The elastic constant C11, shear modulus and elastic constant C12 shown here were calculated for 10 elemental crystals with CP2K 2026.2 at the LDA level.

```
crystal        C11 (GPa)  shear modulus (GPa)  C12 (GPa)
K (bcc)              4.7                 1.39       3.98
Se (P3_121)         53.7                26.44      15.13
Sn (diamond)        72.3                27.79      32.37
Sn (I4_1/amd)       84.2                24.42      56.22
Sn (P6_3/mmc)       86.6                27.84      29.44
Al (hcp)           127.1                19.95      63.87
Ge (I4_1/amd)      155.3                55.93      18.86
Fe (bcc)           351.8               108.88     190.77
Co (hcp)           444.6               127.28     208.72
Cr (bcc)           586.2               135.81     177.26
```

In general, the shear modulus increases with the elastic constant C11, though not in every case. The trend does not always hold. Al has a higher elastic constant C11 than Sn (diamond) (127.1 GPa against 72.3 GPa), yet its shear modulus is lower: 19.95 GPa compared with 27.79 GPa. Cr has the highest shear modulus in the table (135.81 GPa), and K has the lowest shear modulus (1.39 GPa).